Listed are 10 crystals that contain phosphorus together with their elastic constant C33 and formation energy. The numbers come from calculations with PBEsol, run in GPAW.

| crystal | C33 (GPa) | formation energy (eV/atom) |
|---|---|---|
| Na3PSe4 (P-42_1c) | 37 | -0.745 |
| KSnP (P6_3mc) | 48 | -0.376 |
| KMgP (P4/nmm) | 48 | -0.666 |
| ZnAgPS4 (I-4) | 61 | -0.389 |
| In4AsP3 (I-42m) | 92 | -0.217 |
| AlIn2P3 (I-4m2) | 103 | -0.330 |
| Zn2GeSnP4 (I-4) | 120 | -0.198 |
| Al3As2P (P3m1) | 149 | -0.473 |
| AlB2AsP2 (I-4m2) | 248 | -0.172 |
| B2PN (P3m1) | 666 | -0.319 |

Crystals with a higher elastic constant C33 tend to have a higher formation energy as well, though the trend has exceptions. The trend does not hold for Al3As2P compared with In4AsP3. Although Al3As2P has the higher elastic constant C33, 149 GPa against 92 GPa, its formation energy of -0.473 eV/atom is lower than the -0.217 eV/atom of In4AsP3. The same kind of exception appears for B2PN and Zn2GeSnP4. The elastic constant C33 of B2PN is higher (666 GPa against 120 GPa for Zn2GeSnP4), and still its formation energy is lower, with -0.319 eV/atom compared with -0.198 eV/atom. The highest elastic constant C33 in the table belongs to B2PN, at 666 GPa. At the other end, Na3PSe4 has the lowest elastic constant C33, at 37 GPa.